What the table holds is the formation energy, minimum direct gap and density of 15 crystals that contain hafnium, and every value comes from a PW91 calculation run in VASP 6.6.1.

| crystal | structure | formation energy (eV/atom) | minimum direct gap (eV) | density (g/cm³) |
|---|---|---|---|---|
| HfO2 | P4_2/nmc | −3.612 | 4.7 | 10.4 |
| HfO2 | Pca2_1 | −3.639 | 4.6 | 10.4 |
| HfO2 | P2_1/c | −3.666 | 4.1 | 10.0 |
| BaCaHf2O6 | P4/mmm | −3.415 | 3.9 | 7.3 |
| HfO2 | rutile | −3.639 | 3.9 | 9.2 |
| HfO2 | fluorite | −3.580 | 3.8 | 10.7 |
| BaHf2PbO6 | P4/mmm | −3.061 | 3.5 | 9.1 |
| BaHf2SnO6 | P4/mmm | −2.997 | 3.2 | 8.1 |
| ZrHfSnO6 | P3m1 | −2.858 | 3.0 | 8.0 |
| HfTiO4 | P4/nbm | −3.346 | 2.9 | 7.6 |
| ZrHfSiO6 | P3m1 | −2.864 | 2.5 | 7.2 |
| HfTiPb2O6 | Pmm2 | −2.527 | 2.4 | 8.8 |
| HfTiPb2O6 | Amm2 | −2.540 | 2.2 | 8.8 |
| Hf3N4 | I-43d | −1.533 | 1.9 | 9.0 |
| ZrHfTiO6 | P3m1 | −3.289 | 1.9 | 7.3 |

Most of the time, the crystal with the higher formation energy is the one with the smaller minimum direct gap. One exception is ZrHfSnO6 against ZrHfTiO6: ZrHfSnO6 has the higher formation energy (−2.858 eV/atom against −3.289 eV/atom), yet its minimum direct gap is larger, 3.0 eV against 1.9 eV. Split the table into the 4 crystals that contain titanium and the others, and the mean minimum direct gap is 2.4 eV for the first group and 3.6 eV for the second. Calculations like these do not tell us whether every one of these crystals can actually be made, and some exist only on paper.